The work function and density of states near the Fermi level of 10 films with (001) faces were computed with PySCF, using revPBE, and are shown in the following table. All structures come from a preceding relaxation carried out with PBEsol.

```
crystal	crystal structure	film	work function (eV)	DOS within 0.2 eV of the Fermi level (states/eV per atom)
SmS(001)	rock salt	5.7 Å	1.965	2.5
Y(001)	fcc	5.0 Å	2.609	2.8
Hf2Ta3C5(001)	–	11 Å, Hf at the surface	3.136	0.3
ScN(001)	rock salt	11.2 Å	3.366	0.0
TaC(001)	rock salt	6.7 Å	3.421	0.3
LaAs(001)	rock salt	15.3 Å	3.487	0.1
Ta(001)	Pm-3n	8.5 Å	3.634	1.4
Al4Cu(001)	Immm	14.0 Å	3.860	0.4
TaSi2(001)	I4/mmm	8.2 Å	4.202	0.4
W2MoSi6(001)	Fmmm	13.6 Å	4.350	0.4
```

For this set of crystals, the density of states near the Fermi level and the work function appear to vary independently of each other. The density of states near the Fermi level ranges from 0.0 states/eV per atom for ScN(001) to 2.8 states/eV per atom for Y(001).